**Calculated density and lattice parameter a of crystals with the cubic Laves structure**

The following table contains calculated density and lattice parameter a for 8 crystals with the cubic Laves structure. The calculations used r2SCAN+SOC as implemented in the unnamed code.

| crystal | density (g/cm³) | a (Å) |
|---|---|---|
| HfW2 | 16.633 | 7.584 |
| HfZn2 | 10.654 | 7.279 |
| HfV2 | 9.653 | 7.280 |
| TaBe2 | 9.608 | 6.504 |
| SrRh2 | 8.563 | 7.692 |
| SrPd2 | 8.231 | 7.856 |
| BaAl2 | 4.122 | 8.511 |
| SrAl2 | 3.332 | 8.264 |

A larger lattice parameter a tends to accompany a lower density, though not in every case. Although HfW2 has a larger lattice parameter a than TaBe2 (7.584 Å and 6.504 Å), its density of 16.633 g/cm³ is higher than the 9.608 g/cm³ of TaBe2. Averaged over the 3 crystals that contain hafnium, the density is 12.313 g/cm³. Over the other crystals it is 6.771 g/cm³. The highest and lowest values of the density are those of HfW2 (16.633 g/cm³) and SrAl2 (3.332 g/cm³).